We list 14 films that contain oxygen in the table below. Each row shows the ionisation energy, minimum direct gap and surface energy of one crystal. These values were computed with PBE in SIESTA.

| crystal | crystal structure | film | ionisation energy (eV) | minimum direct gap (eV) | surface energy (J/m²) |
|---|---|---|---|---|---|
| Bi2SO2(101) | I4/mmm | 11.1 Å | 4.6 | 1.66 | 0.43 |
| CsNa2BO3(100) | Pmmn | 5.9 Å | 2.3 | 2.09 | 0.48 |
| KLaPdO3(100) | C2/m | 19.6 Å | 2.7 | 0.59 | 0.57 |
| Mg2CdO3(110) | I4/mmm | 4.4 Å | 4.5 | 2.05 | 0.76 |
| LiNbO3(10-11) | R-3 | 13.0 Å | 7.2 | 3.65 | 0.77 |
| HfTiO4(110) | I4_1/amd | 9.6 Å | 7.3 | 3.10 | 0.89 |
| In2Si2O7(110) | C2/m | 15.7 Å | 7.2 | 2.09 | 0.91 |
| SiGeO4(110) | C222_1 | 15.2 Å | 8.2 | 4.07 | 0.94 |
| LaInO3(001) | Pnma | 11.5 Å | 5.3 | 2.04 | 1.12 |
| LaYO3(11-20) | P3m1 | 7.6 Å | 4.0 | 3.57 | 1.12 |
| HfO2(100) | P4_2/mnm | 12.1 Å | 7.5 | 3.96 | 1.28 |
| LaAlO3(11-20) | R-3c | 8.1 Å | 6.0 | 3.82 | 1.36 |
| Ba2YTaO6(110) | Fm-3m | 9.0 Å | 4.9 | 2.45 | 1.38 |
| ZrO2(100) | P4_2/nmc | 9.0 Å | 4.9 | 2.97 | 1.45 |

In most cases, the crystal with the higher ionisation energy also has the larger minimum direct gap. Compare LaInO3(001) with LaYO3(11-20). The ionisation energy is higher for LaInO3(001) (5.3 eV against 4.0 eV). The minimum direct gap is smaller for LaInO3(001) (2.04 eV against 3.57 eV). This runs against the tendency.